The values in the table were obtained from PBE+U calculations in VASP 6.6.1 and cover the net spin moment per atom, band gap on the k-point mesh and volume per atom of 15 crystals that contain mercury. Zero stands for any gap under 0.1 eV. No calculation was needed for the mean atomic mass, which followed from the formula.

```
crystal      structure  net moment per atom (μB)  gap on the k-point mesh (eV)  volume per atom (Å³)  mean atomic mass (u)
Li2Mn6HgO12        P-3                     1.013                          0.00                 10.40                 35.05
V3CoHgO10         C2/m                     0.267                          0.64                 15.96                 38.16
V3Mn4HgO12         R-3                     1.048                          0.00                 10.86                 38.26
Na4VHgO5          Cmcm                     0.000                          0.81                 14.43                 38.50
Cr4HgO7           C2/c                     1.000                          0.78                 14.53                 43.38
V8MnHg3O16          Pm                     0.250                          0.76                 12.49                 47.15
MnFeHgO4            Pc                     0.000                          0.89                 12.26                 53.62
MnHgF4          I4/mcm                     0.000                          1.15                 13.70                 55.25
CsVHgF6           Imma                     0.000                          1.10                 18.21                 55.38
Cs4Fe3HgF12       R-3m                     0.601                          0.00                 20.25                 56.39
CrHgO3          P4/mbm                     0.400                          0.00                 11.59                 60.12
VAg5HgO6         P-31c                     0.000                          0.29                 14.33                 68.22
GdGa2NiHg2        Cmcm                     1.209                          0.00                 20.31                126.09
EuAgHg            Pnma                     2.431                          0.00                 27.15                153.47
Eu2NiHg10       I4/mmm                     1.115                          0.00                 26.55                182.19
```

The 3 crystals that contain fluorine had a mean band gap on the k-point mesh of 0.75 eV, against 0.35 eV for the remaining crystals. On the whole, the net spin moment per atom was smaller where the band gap on the k-point mesh was larger, although the tendency was not strict. Cr4HgO7 did not follow this tendency. Its band gap on the k-point mesh was larger than that of VAg5HgO6 (0.78 eV against 0.29 eV), yet its net spin moment per atom was larger, at 1.000 μB against 0.000 μB.